## Computed density of states near the Fermi level, change in volume per atom and distance to the site's neighbours for a set of point defects in crystals that contain hafnium

What follows is a table of density of states near the Fermi level, change in volume per atom and distance to the site's neighbours for 9 point defects in crystals that contain hafnium, computed with VASP at the r2SCAN level.

```
crystal,crystal structure,defect,DOS within 0.4 eV of the Fermi level (states/eV per atom),change in volume (%),mean distance to neighbours (Å)
HfTa2C3,I4/mmm,"Mn-doped, cell of 30 atoms",0.29,-1.9,2.2162
MgHfB4,Pmmm,25% Ti,0.22,-1.7,2.4660
HfC,rock salt,"Ti-doped, cell of 32 atoms",0.12,-1.0,2.2761
HfTi2C3,P-3m1,"Sc-doped, cell of 24 atoms",0.15,-0.1,2.2874
Hf2VC3,P2/m,25% Sc,0.26,-0.1,2.3496
HfMo2,cubic Laves,25% Sc,0.64,0.2,3.1690
ZrHfTi2Si8,Cm,25% Ta,0.30,0.3,2.6998
Hf2Ge,I4/mcm,"Al-doped, cell of 24 atoms",0.44,0.6,2.7908
ZrHfV4,F-43m,"Na-doped, cell of 24 atoms",1.45,3.0,3.2305
```

Looking at the change in volume per atom and the distance to the site's neighbours side by side, the two tend to increase together: a larger change in volume per atom mostly comes with a larger distance to the site's neighbours. Set against MgHfB4 with 25% Ti, Sc-doped HfTi2C3 breaks the pattern: with −0.1 % its change in volume per atom is larger than the −1.7 % of MgHfB4 with 25% Ti, but with 2.2874 Å its distance to the site's neighbours is smaller than the 2.4660 Å of MgHfB4 with 25% Ti. Splitting the table into the 4 crystals that contain carbon and all others gives mean changes in volume per atom of −0.8 % and 0.5 %, respectively. The change in volume per atom ranges from −1.9 % for Mn-doped HfTa2C3 up to 3.0 % for Na-doped ZrHfV4.